# Calculated minimum direct gap and electron affinity of films with (100) faces that contain oxygen

The table lists 7 films with (100) faces that contain oxygen with their minimum direct gap and electron affinity. We calculate all values with rSCAN in VASP. Before these calculations we relax all structures with r2SCAN.

```
crystal          crystal structure    film  minimum direct gap (eV)  electron affinity (eV)
HfO2(100)                   Pca2_1  10.4 Å                     4.65                    2.84
BSbO4(100)                     I-4   9.6 Å                     3.20                    3.84
LaTaSiGeO8(100)              I-4m2  10.4 Å                     3.09                    4.21
ZrSO(100)                   P4/nmm   9.0 Å                     1.92                    4.32
TiGeO4(100)                P-42_1m   9.1 Å                     2.47                    5.85
HfSnO4(100)                   Cmmm  10.1 Å                     1.70                    6.02
GeO2(100)                   rutile  11.1 Å                     2.76                    6.10
```

Crystals with a larger minimum direct gap mostly have a smaller electron affinity. An exception is GeO2(100) against ZrSO(100). Its minimum direct gap is larger (2.76 eV against 1.92 eV), yet its electron affinity is larger (6.10 eV against 4.32 eV).